The following table gives the change in volume per atom, gap between filled and empty levels, maximum atomic spin moment and distance to the site's neighbours of 17 point defects in crystals that contain oxygen. Every value in it was calculated with r2SCAN+D3(BJ) in the unnamed code.

| crystal | crystal structure | defect | change in volume (%) | gap between filled and empty levels (eV) | max. spin moment of an atom (μB) | mean distance to neighbours (Å) |
|---|---|---|---|---|---|---|
| Li2O | antifluorite | H-doped, cell of 48 atoms | 2.066 | 0.00 | 0.03 | 2.0781 |
| SrO2 | Cmcm | La-doped, cell of 36 atoms | 0.590 | 1.66 | 0.49 | 2.4776 |
| MgTa2O6 | Pmn2_1 | N-doped, cell of 36 atoms | 0.638 | 1.25 | 0.61 | 2.0109 |
| NiO2 | CdI2 type | Co-doped, cell of 54 atoms | 0.013 | 0.81 | 0.84 | 1.8565 |
| Ta2O5 | Cmmm | C-doped, cell of 28 atoms | -0.003 | 1.22 | 1.09 | 2.0912 |
| GaInO3 | P6_3/mmc | Hg-doped, cell of 40 atoms | 0.782 | 0.00 | 0.20 | 2.2738 |
| ScAlIn2O6 | P-6m2 | N-doped, cell of 30 atoms | 0.563 | 2.29 | 0.65 | 1.9712 |
| GeO2 | P3_121 | N-doped, cell of 27 atoms | 0.340 | 2.07 | 0.63 | 1.8306 |
| HfO2 | Pca2_1 | H-doped, cell of 24 atoms | -0.447 | 0.54 | 0.09 | 2.2064 |
| Mg3Nb6O11 | P-3m1 | Ti-doped, cell of 40 atoms | -0.769 | 0.00 | 0.22 | 2.0717 |
| Ba2ZrO4 | I4/mmm | V-doped, cell of 35 atoms | -2.335 | 1.09 | 0.83 | 1.9695 |
| ZnO | wurtzite | Au-doped, cell of 36 atoms | 1.524 | 0.27 | 0.28 | 2.2348 |
| LiTaO3 | R3c | Sc-doped, cell of 70 atoms | 0.785 | 0.48 | 0.52 | 2.0706 |
| Ba2LaTaO6 | R-3 | Zr-doped, cell of 40 atoms | 0.836 | 0.00 | 0.15 | 2.0879 |
| ScTaO4 | P2/c | 25% Hf | 1.629 | 0.00 | 0.16 | 2.0827 |
| LiNbO3 | R3c | Ge-doped, cell of 40 atoms | -1.691 | 0.00 | 0.25 | 1.9085 |
| TiSiO4 | P2_1 | 4.17% N | -0.717 | 1.29 | 0.55 | 1.7942 |

- The mean gap between filled and empty levels is 0.16 eV for the 3 crystals that contain lithium and 0.89 eV for all others.
- As a rough rule, the larger the gap between filled and empty levels, the larger the maximum atomic spin moment, with some exceptions.
- Compare La-doped SrO2 and Co-doped NiO2. The gap between filled and empty levels is 1.66 eV for La-doped SrO2 and 0.81 eV for Co-doped NiO2, the maximum atomic spin moment 0.49 μB and 0.84 μB. Here the crystal with the larger gap between filled and empty levels has the smaller maximum atomic spin moment, contrary to the trend.